Table: lattice parameter c, mean nearest-neighbour distance and band gap of crystals of space group P-4m2 that contain arsenic

This entry records the lattice parameter c, mean nearest-neighbour distance and band gap of 7 crystals of space group P-4m2 that contain arsenic. The values came from revPBE calculations run in GPAW. Mean atomic mass was not a result of the runs. It was worked out from each formula.

| crystal | c (Å) | mean nearest-neighbour distance (Å) | band gap (eV) | mean atomic mass (u) |
|---|---|---|---|---|
| GaInAs2 | 6.0366 | 2.575 | 0.0 | 83.60 |
| In2AsP | 6.1054 | 2.629 | 0.0 | 83.88 |
| InBAs2 | 5.8540 | 2.314 | 0.0 | 68.87 |
| GaBAs2 | 5.4770 | 2.252 | 0.5 | 57.59 |
| AlBAs2 | 5.4896 | 2.250 | 0.6 | 46.91 |
| Al2SbAs | 6.0146 | 2.574 | 0.7 | 62.66 |
| Al2AsP | 5.6508 | 2.432 | 1.4 | 39.96 |

The lattice parameter c was largest for In2AsP (6.1054 Å) and smallest for GaBAs2 (5.4770 Å). In most cases, a crystal with a larger lattice parameter c also showed a larger mean nearest-neighbour distance. Against this tendency, the mean nearest-neighbour distance of InBAs2 (2.314 Å) was smaller than that of Al2AsP (2.432 Å), even though InBAs2 had the larger lattice parameter c (5.8540 Å against 5.6508 Å). The 3 crystals that contain boron had a mean lattice parameter c of 5.6069 Å. The others had a mean of 5.9519 Å. The series AlBAs2 5.4896 Å, GaBAs2 5.4770 Å, InBAs2 5.8540 Å showed no steady rise or fall of the lattice parameter c down the group.